A table of bulk modulus, maximum zone-centre phonon frequency without LO shift and lattice parameter a for crystals of the Cu3Au type

We calculated the bulk modulus, maximum zone-centre phonon frequency without LO shift and lattice parameter a of 10 crystals of the Cu3Au type with MACE-MPA-0 in MACE, and the results are listed below. The mean atomic mass is not a result of the calculations. It follows directly from the formula.

| crystal | bulk modulus (GPa) | mean atomic mass (u) | max. phonon at Γ, no LO shift (cm⁻¹) | a (Å) |
|---|---|---|---|---|
| LaBi3 | 53 | 191 | 86.0 | 5.01 |
| AuSn3 | 65 | 138 | 94.5 | 4.64 |
| LaPb3 | 50 | 190 | 102.5 | 4.96 |
| LaIn3 | 48 | 121 | 132.6 | 4.79 |
| TaPt3 | 243 | 192 | 157.2 | 3.99 |
| TaCu3 | 128 | 93 | 163.8 | 3.82 |
| FePt3 | 248 | 160 | 183.7 | 3.91 |
| AuRh3 | 206 | 126 | 184.6 | 3.91 |
| ScPt3 | 193 | 158 | 212.6 | 4.02 |
| TiZn3 | 118 | 61 | 222.3 | 3.93 |

No crystal here goes above the bulk modulus of FePt3, which is 248 GPa, or below that of LaIn3, which is 48 GPa. As a rule of thumb, the bulk modulus tends to be lower where the lattice parameter a is larger. There are exceptions. Not every crystal fits, though. TaPt3 has a larger lattice parameter a than TaCu3 (3.99 Å against 3.82 Å), yet a higher bulk modulus (243 GPa against 128 GPa). Comparing LaBi3 with LaIn3 gives a further exception. Although LaBi3 has the larger lattice parameter a of the two (5.01 Å versus 4.79 Å), its bulk modulus is higher: 53 GPa for LaBi3 and 48 GPa for LaIn3. The lattice parameter a of AuRh3, 3.91 Å, is very close to that of TiZn3, 3.93 Å. Their bulk modulus is not: 206 GPa for AuRh3 and 118 GPa for TiZn3. The 3 crystals that contain platinum have a mean bulk modulus of 228 GPa. The others average 95 GPa.